**Computed values: distance to the site's neighbours, change in volume per atom and maximum atomic spin moment of point defects in crystals that contain strontium**

This table holds calculated distance to the site's neighbours, change in volume per atom and maximum atomic spin moment for 17 point defects in crystals that contain strontium. The method was PBE, run in VASP.

```
crystal,crystal structure,defect,mean distance to neighbours (Å),change in volume (%),max. spin moment of an atom (μB)
Sr3CrN3,P6_3/m,"Co-doped, cell of 28 atoms",1.7733,-1.3,0.62
BaSrO2,P4/mmm,"Cs-doped, cell of 32 atoms",2.8580,0.8,0.13
Sr,fcc,12.5% La,4.1933,-4.2,0.28
Ba3SrNb2O9,P-3m1,"Mo-doped, cell of 30 atoms",1.8901,-0.8,0.69
BaSrZrTiO6,F-43m,"Fe-doped, cell of 40 atoms",1.9636,-1.9,3.09
SrRuO3,Imma,16.7% Cl,2.4011,11.9,1.00
Sr2NCl,R-3m,"C-doped, cell of 28 atoms",2.7141,1.5,0.31
Ba2SrTi3O9,Amm2,"Fe-doped, cell of 30 atoms",2.0179,-0.3,3.06
BaSrCl2F2,Imma,"Se-doped, cell of 24 atoms",3.2597,1.5,0.49
SrCo2As2,I4/mmm,10% Si,2.2540,-0.9,0.57
SrLiTiH6,F-43m,"Cd-doped, cell of 36 atoms",1.9802,2.2,0.93
Sr4Se3S,R-3m,"P-doped, cell of 32 atoms",3.1075,0.6,0.29
Sr2SeS,P4/mmm,"Sb-doped, cell of 32 atoms",3.1977,1.7,0.25
KSrCO3F,Amm2,"Bi-doped, +2% biaxial strain in the (11-20) plane, cell of 28 atoms",2.6449,-0.8,0.41
SrFeO2,P4/mmm,6.25% P,2.1282,4.8,3.02
Sr2FeO3F,P4/nmm,8.33% N,1.7367,-0.4,3.59
Sr2Co2O5,P4/mmm,12.5% Mn,1.8839,0.7,3.45
```

Compare the maximum atomic spin moment with the distance to the site's neighbours. In most cases the crystal whose maximum atomic spin moment is larger has the smaller distance to the site's neighbours. Fe-doped Ba2SrTi3O9 is an exception. Its maximum atomic spin moment is larger than that of Co-doped Sr3CrN3 (3.06 μB against 0.62 μB). Yet its distance to the site's neighbours is larger: 2.0179 Å against 1.7733 Å. The mean distance to the site's neighbours is 2.1694 Å for the 9 crystals that contain oxygen, and 2.8100 Å for the rest. Sr with 12.5% La has the largest distance to the site's neighbours in the table, at 4.1933 Å. Sr2FeO3F with 8.33% N has the smallest distance to the site's neighbours, at 1.7367 Å.